For 6 crystals that contain oxygen we calculated the density, band gap and volume per atom with PBE, using the unnamed plane-wave code, and collected the results in the table below. Expect the PBE band gaps to be smaller than measured ones in most cases.

```
crystal   structure  density (g/cm³)  band gap (eV)  volume per atom (Å³)
Zn5O2          P3m1              6.0           0.00                  14.1
Zn2BeS2O     P6/mmm              4.5           0.00                  13.4
SiO2          Pn-3m              3.6           4.52                   9.2
In3O2         P-3m1              6.7           0.00                  18.8
MnO          I4/mmm              5.1           0.55                  11.5
Mg3Te2O       P-62m              2.3           1.15                  41.2
```

Across the table, a larger band gap tends to go with a lower density. Compare SiO2 with Mg3Te2O. Although SiO2 has the larger band gap (4.52 eV, against 1.15 eV), its density of 3.6 g/cm³ is higher than the 2.3 g/cm³ of Mg3Te2O.